Below are the density, mean nearest-neighbour distance, band gap and formation energy of 18 crystals that contain tellurium. We calculated them with TPSS, using VASP 6.6.1.

| crystal | structure | density (g/cm³) | mean nearest-neighbour distance (Å) | band gap (eV) | formation energy (eV/atom) |
|---|---|---|---|---|---|
| Ga2TeSe | P4/mmm | 6.297 | 3.0170 | 0.000 | -0.08 |
| Hg3TeSeS | P3m1 | 7.404 | 2.6844 | 0.000 | -0.11 |
| In2TeSe | P4/mmm | 6.940 | 3.1869 | 0.000 | -0.19 |
| CdHgTeS | R3m | 6.242 | 2.6506 | 0.000 | -0.25 |
| Cd2SnPb2Te5 | R3m | 7.318 | 3.1249 | 0.000 | -0.34 |
| CdPbTe2 | R-3m | 7.578 | 3.1145 | 0.000 | -0.34 |
| ZnTe | wurtzite | 5.511 | 2.6616 | 1.394 | -0.40 |
| In2TeS2 | I4_1md | 4.202 | 2.5539 | 1.688 | -0.48 |
| Cd3TeSeS | P3m1 | 5.232 | 2.6580 | 0.199 | -0.51 |
| Ga2TeS2 | I4_1md | 4.150 | 2.3647 | 2.243 | -0.59 |
| Zn4TeSe3 | P-43m | 5.251 | 2.5104 | 1.178 | -0.59 |
| Zn4TeSeS2 | Pmm2 | 4.889 | 2.4238 | 1.316 | -0.62 |
| MgHgTeSe | R3m | 5.646 | 2.7159 | 0.373 | -0.64 |
| Zn4TeSe2O | P-42m | 5.498 | 2.2481 | 0.000 | -0.65 |
| Ca3TeC | Pm-3m | 3.389 | 2.7237 | 0.000 | -0.66 |
| MgCdTeS | R3m | 4.197 | 2.6248 | 0.958 | -0.83 |
| Li3NbTe2S2 | Cmm2 | 2.757 | 2.4556 | 1.876 | -0.92 |
| HfTeF2 | P4/mmm | 6.037 | 2.2430 | 0.186 | -2.47 |

CdPbTe2 has the highest density in the table, at 7.578 g/cm³. Li3NbTe2S2 has the lowest density, at 2.757 g/cm³. On the whole, a crystal with a higher density also has a higher formation energy. This is a tendency, not a law. Compare HfTeF2 and Ga2TeS2. HfTeF2 has the higher density, 6.037 g/cm³ against 4.150 g/cm³. But its formation energy, -2.47 eV/atom, is lower than the -0.59 eV/atom of Ga2TeS2.